## Zinc-doped crystals that contain arsenic: distance to the site's neighbours, density of states near the Fermi level and change in volume per atom

This table gives distance to the site's neighbours, density of states near the Fermi level and change in volume per atom for 7 zinc-doped crystals that contain arsenic. None of these values are measured. They come from PBE calculations carried out in the unnamed code.

| crystal | crystal structure | defect | mean distance to neighbours (Å) | DOS within 0.4 eV of the Fermi level (states/eV per atom) | change in volume (%) |
|---|---|---|---|---|---|
| Ga2In2Sb3As | R3m | Zn-doped, cell of 32 atoms | 2.642 | 0.1 | −2.020 |
| GaAs | NiAs type | Zn-doped, cell of 36 atoms | 2.690 | 0.5 | −0.372 |
| BaSrPd4As4 | C2/m | Zn-doped, cell of 30 atoms | 2.657 | 0.5 | 0.243 |
| LaOs4As12 | Im-3 | Zn-doped, cell of 34 atoms | 2.656 | 0.3 | 0.467 |
| SrPd2As2 | P4/mmm | Zn-doped, cell of 30 atoms | 2.617 | 0.4 | 0.827 |
| MnCuAs | Pnma | Zn-doped, cell of 24 atoms | 2.801 | 0.6 | 1.464 |
| GaB2Sb2As | P3m1 | Zn-doped, cell of 24 atoms | 2.483 | 0.1 | 3.317 |

Crystals with a higher density of states near the Fermi level mostly have a larger distance to the site's neighbours as well, though this is a tendency and not a strict rule. Zn-doped SrPd2As2 and Zn-doped Ga2In2Sb3As go against this trend. Zn-doped SrPd2As2 has the higher density of states near the Fermi level of the two (0.4 states/eV per atom against 0.1 states/eV per atom), yet its distance to the site's neighbours (2.617 Å) is smaller than that of Zn-doped Ga2In2Sb3As (2.642 Å). Looking at the distance to the site's neighbours column, the largest value is 2.801 Å for Zn-doped MnCuAs and the smallest is 2.483 Å for Zn-doped GaB2Sb2As.